### Maximum atomic spin moment, mean nearest-neighbour distance and formation energy of crystals that contain chromium

Listed here are 16 crystals that contain chromium and their maximum atomic spin moment, mean nearest-neighbour distance and formation energy, each value calculated by VASP with PBEsol.

| crystal | max. spin moment of an atom (μB) | mean nearest-neighbour distance (Å) | formation energy (eV/atom) |
|---|---|---|---|
| Zr2Ta3CrN6 (P3m1) | 2.25 | 2.187 | -1.1448 |
| CrFeTe2 (P-3m1) | 3.00 | 2.626 | 0.0119 |
| CrPtTe2 (P-3m1) | 3.01 | 2.760 | -0.0647 |
| MnCrTe2 (P-3m1) | 3.59 | 2.761 | 0.0093 |
| Cr3CN2 (P-3m1) | 1.89 | 2.013 | -0.3091 |
| Cr2CoRh (Heusler) | 2.02 | 2.513 | 0.2193 |
| CrSnO3 (R3c) | 2.40 | 2.009 | -1.6215 |
| Cr3Ag2TeSe6 (P-62m) | 0.65 | 2.478 | -0.2794 |
| NaMn3CrO8 (P-1) | 2.71 | 1.945 | -1.8547 |
| LiTiCrO4 (Imma) | 2.57 | 1.952 | -2.5898 |
| CrCo2Si (Heusler) | 2.01 | 2.410 | -0.3565 |
| CrCu5 (Cmmm) | 3.13 | 2.527 | 0.1824 |
| Cr3GaFe3Bi (Pm) | 1.99 | 2.472 | 0.2956 |
| Sr2HfCrO6 (Fm-3m) | 1.87 | 2.089 | -2.9951 |
| LuCrO3 (Pnma) | 2.73 | 2.004 | -2.9542 |
| LaCrTeO6 (P-31m) | 2.04 | 2.021 | -1.9951 |

Of all entries, Cr3GaFe3Bi has the highest formation energy, 0.2956 eV/atom, and Sr2HfCrO6 the lowest formation energy, -2.9951 eV/atom. A higher formation energy generally goes with a larger mean nearest-neighbour distance here, though not in every case.

Cr3GaFe3Bi and CrPtTe2 go against this: Cr3GaFe3Bi has the higher formation energy (0.2956 eV/atom against -0.0647 eV/atom) but the smaller mean nearest-neighbour distance (2.472 Å against 2.760 Å). A further exception is NaMn3CrO8 versus Sr2HfCrO6. Despite the higher formation energy of NaMn3CrO8, -1.8547 eV/atom against -2.9951 eV/atom, its mean nearest-neighbour distance is smaller, 1.945 Å against 2.089 Å. Formation energy averages -2.3351 eV/atom over the 6 crystals that contain oxygen and -0.1436 eV/atom over the remaining ones.

These calculations do not show whether all of these crystals can be made. Some exist only on paper.